# Gap between filled and empty levels and maximum atomic spin moment for a set of point defects in crystals that contain silicon

In the following table, 12 point defects in crystals that contain silicon are compared by their gap between filled and empty levels and maximum atomic spin moment, each value calculated with HSEsol in VASP. Before these calculations, all structures were relaxed with PBE.

```
crystal    crystal structure                                              defect  gap between filled and empty levels (eV)  max. spin moment of an atom (μB)
CaSi2                 P4_332                        Ca vacancy, cell of 23 atoms                                      0.00                             0.000
HfSiC2                   R3m  3.85% P, +2.25% biaxial strain in the (0001) plane                                      0.71                             0.066
Si2GeN4                   Cc           N vacancy (site 4 of 4), cell of 27 atoms                                      0.96                             0.148
SiO2                P4_12_12                                              25% Ga                                      0.00                             0.186
Si2SnC3                 Imm2                           B-doped, cell of 30 atoms                                      0.49                             0.190
SiGeSnN4                  Pm                          Al-doped, cell of 28 atoms                                      0.00                             0.290
SiS2                       –                   Ga-doped, sheet, cell of 24 atoms                                      0.24                             0.326
TiSiC2                   R3m                        Ti vacancy, cell of 27 atoms                                      0.00                             0.385
Si3Ge3N8                 P-6                           C-doped, cell of 28 atoms                                      1.93                             0.400
Si3N4                 P6_3/m                        Si vacancy, cell of 27 atoms                                      0.00                             0.777
ZrHfSi2O8              I-4m2          Si vacancy (site 2 of 2), cell of 35 atoms                                      0.05                             0.792
CrSiTe3                    –          Cr-on-Si antisite, sheet, cell of 30 atoms                                      0.65                             3.453
```

A mean gap between filled and empty levels of 0.96 eV is found for the 3 crystals that contain germanium, compared with 0.24 eV for the others. Judging from these values, maximum atomic spin moment and gap between filled and empty levels are not related in any evident manner.